**Computed density and mean nearest-neighbour distance in crystals of space group P4/mmm**

In this table you will find 16 crystals of space group P4/mmm. I computed their density and mean nearest-neighbour distance with PET-OMat-S, running UPET. One column differs from the others: the mean atomic mass is given by the formula, not by the calculations.

```
crystal     density (g/cm³)  mean atomic mass (u)  mean nearest-neighbour distance (Å)
Ce2AlRuO6              7.23                    50                               2.0526
KTi2FeO6               4.05                    29                               2.0881
LiLaRu2O6              6.08                    44                               2.1008
TiCrPb2O6              8.29                    61                               2.1243
TiCdSeO2               5.56                    54                               2.2417
CdNiO2                 7.14                    51                               2.2721
Ba3ZrHf2O9             7.44                    67                               2.2764
V2MnFe                 7.46                    53                               2.4825
BaPbSO2                6.57                    82                               2.4851
Ni2HgSi               10.65                    87                               2.4952
GaFe6Pt                9.93                    75                               2.5714
Al2PtRh               10.33                    88                               2.6322
Fe6AuPt               11.46                    91                               2.6333
RbZn4As3               5.05                    71                               2.6979
SrPd2As2               7.28                    90                               2.7386
HfNb3                  9.83                   114                               2.8863
```

Where the mean atomic mass is higher, the density is mostly higher as well. Compare BaPbSO2 and V2MnFe. The mean atomic mass is 82 u for BaPbSO2 and 53 u for V2MnFe, the density 6.57 g/cm³ and 7.46 g/cm³. Here the crystal with the higher mean atomic mass has the lower density, contrary to the trend. Why is BaPbSO2 the less dense one despite its heavier atoms? Its volume per atom of 20.66 Å³ exceeds the 11.83 Å³ of V2MnFe, and that outweighs the extra mass. With 91 u and 90 u, Fe6AuPt and SrPd2As2 are almost equal in mean atomic mass. Their density, however, is 11.46 g/cm³ and 7.28 g/cm³. Of the crystals in the table, 3 contain platinum. Their mean density is 10.57 g/cm³, against 7.13 g/cm³ for the remaining ones. Of the crystals in the table, Fe6AuPt has the highest density (11.46 g/cm³) and KTi2FeO6 the lowest (4.05 g/cm³).